**Band gaps of crystals that contain germanium**

For 19 crystals that contain germanium, the table reports band gaps as obtained from calculations with HSE06@PBE. These calculations were carried out in GPAW. The crystal structures were relaxed beforehand with r2SCAN. The column of mean atomic masses is derived from the formulas, not from the calculations.

| crystal | structure | mean atomic mass (u) | band gap (eV) |
|---|---|---|---|
| ZrSi3Ge2N8 | Pm | 31 | 3.81 |
| SiGeAs2O | P2_1 | 53 | 1.49 |
| SiGe2 | C222_1 | 58 | 1.28 |
| TlGeI3 | cubic perovskite | 132 | 0.58 |
| Mg2GePbO4 | Cm | 49 | 2.47 |
| Mg2SiGeN4 | P2_1 | 26 | 4.90 |
| ZnCdGe4O10 | Amm2 | 39 | 3.17 |
| SiGeO4 | P6_3 | 27 | 6.37 |
| Ge4SnTe5 | Cm | 105 | 0.62 |
| Ge2SnTe3 | Cm | 108 | 0.70 |
| Si2GeO6 | C222 | 25 | 6.66 |
| SiGeO4 | I4_1md | 27 | 5.12 |
| Si4GeSnN8 | Pm | 30 | 4.25 |
| Zn3SiGe2C3S3 | P31m | 42 | 2.49 |
| Si5Ge | P-3m1 | 36 | 0.92 |
| Ge5Te4S | Cm | 91 | 0.76 |
| Si8Ge7C | C2 | 47 | 0.92 |
| Ge6Te5Se | Cm | 96 | 0.75 |
| Ca3GeS | Imma | 45 | 1.04 |

Of the crystals listed, Si2GeO6 has the largest band gap, at 6.66 eV. The smallest band gap belongs to TlGeI3, at 0.58 eV. Crystals with a larger band gap tend to have a lower mean atomic mass. One exception concerns Mg2GePbO4 and Si5Ge. Of the two, Mg2GePbO4 has the larger band gap, at 2.47 eV compared with 0.92 eV. Its mean atomic mass of 49 u is nevertheless higher than the 36 u found for Si5Ge. Averaged over the 6 crystals that contain oxygen, the band gap is 4.21 eV. For the rest of the table the mean is 1.77 eV.